The table lists distance to the site's neighbours and change in volume per atom for 10 point defects in crystals that contain scandium. All values were calculated with MACE-MPA-0 in MACE.

```json
[
  {"crystal": "Sc2AlGaO6", "crystal structure": "Cm", "defect": "25% Mg", "mean distance to neighbours (Å)": 1.97, "change in volume (%)": 2.01},
  {"crystal": "ScGa2InO6", "crystal structure": "R3", "defect": "16.7% N", "mean distance to neighbours (Å)": 2.10, "change in volume (%)": 2.98},
  {"crystal": "Sc2AlInN4", "crystal structure": "Pmm2", "defect": "Ga-doped, cell of 32 atoms", "mean distance to neighbours (Å)": 2.24, "change in volume (%)": 0.72},
  {"crystal": "Sc3Ga2InN6", "crystal structure": "P3m1", "defect": "O-doped, cell of 48 atoms", "mean distance to neighbours (Å)": 2.28, "change in volume (%)": 0.27},
  {"crystal": "ScHfCN", "crystal structure": "R3m", "defect": "25% O", "mean distance to neighbours (Å)": 2.32, "change in volume (%)": -0.45},
  {"crystal": "ScNi2", "crystal structure": "cubic Laves", "defect": "6.25% Cu", "mean distance to neighbours (Å)": 2.45, "change in volume (%)": 0.53},
  {"crystal": "ScAuSn", "crystal structure": "half-Heusler", "defect": "Ti-doped, cell of 24 atoms", "mean distance to neighbours (Å)": 2.77, "change in volume (%)": -1.02},
  {"crystal": "LuScB2S6", "crystal structure": "R-3", "defect": "Pb-doped, cell of 40 atoms", "mean distance to neighbours (Å)": 2.87, "change in volume (%)": 2.27},
  {"crystal": "ScAl", "crystal structure": "R-3m", "defect": "Fe-doped, +4.5% biaxial strain in the (111) plane, cell of 32 atoms", "mean distance to neighbours (Å)": 2.89, "change in volume (%)": -0.58},
  {"crystal": "Mg2Sc6O", "crystal structure": "Fm-3m", "defect": "Ni-doped, cell of 36 atoms", "mean distance to neighbours (Å)": 3.13, "change in volume (%)": -1.57}
]
```

On the whole, change in volume per atom runs against distance to the site's neighbours: where the distance to the site's neighbours is larger, the change in volume per atom tends to be smaller. Compare Pb-doped LuScB2S6 with O-doped Sc3Ga2InN6. Pb-doped LuScB2S6 has the larger distance to the site's neighbours, 2.87 Å against 2.28 Å, and still its change in volume per atom of 2.27 % is larger than the 0.27 % of O-doped Sc3Ga2InN6. Close in distance to the site's neighbours, at 2.87 Å and 2.89 Å, the crystals Pb-doped LuScB2S6 and Fe-doped ScAl are far apart in change in volume per atom, at 2.27 % and -0.58 %.